Computed volume per atom and density in crystals of two elements

For 10 crystals of two elements I calculated the volume per atom and density with PBE, using VASP. The results are in the table. Unlike the other columns, the mean atomic mass came from the formula alone.

| crystal | structure | volume per atom (Å³) | density (g/cm³) | mean atomic mass (u) |
|---|---|---|---|---|
| TiTa2 | cubic Laves | 19.1 | 11.9 | 136.59 |
| W3Ge2 | Pm-3m | 19.7 | 11.8 | 139.36 |
| TlPb2 | I4/mmm | 31.7 | 10.8 | 206.26 |
| Cd3F | P4/mmm | 19.7 | 7.5 | 89.06 |
| RuS2 | P6/mmm | 14.5 | 6.3 | 55.06 |
| Cd4O3 | P-62m | 21.5 | 5.5 | 71.09 |
| TmI4 | I4/mmm | 46.1 | 4.9 | 135.31 |
| CsBr2 | P4/nmm | 41.7 | 3.9 | 97.57 |
| Be6S | P1 | 11.2 | 1.8 | 12.30 |
| K3C | Cu3Au type | 33.5 | 1.6 | 32.33 |

- The lowest density belonged to K3C (1.6 g/cm³) and the highest density to TiTa2 (11.9 g/cm³).
- There was a general tendency for a higher mean atomic mass to go with a higher density.
- This did not hold for CsBr2 compared with RuS2. With a higher mean atomic mass of 97.57 u against 55.06 u, CsBr2 still had a lower density, 3.9 g/cm³ against 6.3 g/cm³.
- Even with heavier atoms, CsBr2 ended up less dense than RuS2, because its volume per atom of 41.7 Å³ was larger than the 14.5 Å³ of RuS2. Density follows directly from mean atomic mass divided by volume per atom.
- Similar mean atomic mass did not mean similar density here: TiTa2 and TmI4 had 136.59 u and 135.31 u, but 11.9 g/cm³ and 4.9 g/cm³.